Calculated mean nearest-neighbour distance and work function of sheets that contain oxygen

So far I have finished 6 sheets that contain oxygen. The table shows their mean nearest-neighbour distance and work function, all calculated with r2SCAN+D3(BJ) in VASP.

```
crystal,form,mean nearest-neighbour distance (Å),work function (eV)
In2O,"turned 180°, In over In",2.411,4.236
TiBrO,2 layers,2.210,4.833
TiClO,2 layers,2.123,5.147
IrO2,"parallel, O over O",2.017,6.714
CuO2,2 layers,1.915,7.864
CoO2,single layer,1.857,8.087
```

Whenever one crystal stands before another in the order of mean nearest-neighbour distance, it stands after it in the order of work function, for every pair in the table. Of the crystals in the table, CoO2 has the largest work function (8.087 eV) and In2O the smallest work function (4.236 eV).